Computed elastic constant C13, formation energy and elastic constant C33 of crystals that contain gallium

This entry records elastic constant C13, formation energy and elastic constant C33 of 9 crystals that contain gallium. The values were calculated with PET-OMAD-S, using UPET 0.3.1. The mean atomic mass came from the formula, not from the calculations.

| crystal | C13 (GPa) | formation energy (eV/atom) | mean atomic mass (u) | C33 (GPa) |
|---|---|---|---|---|
| Al5GaPN5 (P3m1) | 98 | −1.1298 | 25.5 | 296 |
| GaBP2 (R3m) | 57 | −0.1754 | 35.6 | 254 |
| GaInN2 (P-4m2) | 124 | −0.2626 | 53.1 | 217 |
| Y2AlGa2N5 (I-4m2) | 120 | −1.0072 | 41.4 | 182 |
| GaInAsN (R3m) | 64 | 0.1587 | 68.4 | 167 |
| Al3Ga2SbAs4 (R3m) | 32 | −0.2978 | 64.2 | 124 |
| Ga2In5As6N (R3m) | 35 | −0.0991 | 84.1 | 121 |
| Ga4GeSn3 (I-42m) | 39 | 0.0517 | 88.5 | 93 |
| Ga13Ge2 (R-3m) | 22 | 0.0847 | 70.1 | 53 |

On the whole, a higher elastic constant C33 went with a higher elastic constant C13 in this table. The comparison of Al5GaPN5 with GaInN2 ran the other way. With 296 GPa against 217 GPa, Al5GaPN5 had the higher elastic constant C33, yet its elastic constant C13 of 98 GPa was lower than the 124 GPa of GaInN2.

Crystals that contain nitrogen, 5 in all, averaged 88 GPa in elastic constant C13, against 38 GPa for the remaining ones. The elastic constant C13 ranged from 22 GPa for Ga13Ge2 to 124 GPa for GaInN2.